### Crystals with the Heusler structure that contain platinum: calculated minimum optical phonon frequency and lattice parameter a

Calculations with UPET 0.3.1 at the PET-OMAD-S level yielded the minimum optical phonon frequency and lattice parameter a reported below for 11 crystals with the Heusler structure that contain platinum.

```
crystal,min. optical phonon at Γ (cm⁻¹),a (Å)
AlCu2Pt,165.41,5.915
TiCu2Pt,163.02,5.954
LiGa2Pt,137.70,6.085
TaPtRu2,112.16,6.196
LiZrPt2,93.91,6.332
LiCd2Pt,124.19,6.444
LiSc2Pt,150.46,6.513
Sc2PdPt,69.35,6.517
Sc2ZnPt,74.19,6.533
Sc2GaPt,61.72,6.569
YPt2Sn,35.74,6.726
```

The minimum optical phonon frequency tends to decrease as the lattice parameter a increases, so that crystals whose lattice parameter a is larger mostly show a lower minimum optical phonon frequency. Not all pairs follow the trend. For LiSc2Pt, the lattice parameter a is larger than for TaPtRu2 (6.513 Å against 6.196 Å), while the minimum optical phonon frequency of LiSc2Pt (150.46 cm⁻¹) is higher than that of TaPtRu2 (112.16 cm⁻¹). Of all entries, AlCu2Pt shows the highest minimum optical phonon frequency, 165.41 cm⁻¹, and YPt2Sn the lowest, 35.74 cm⁻¹.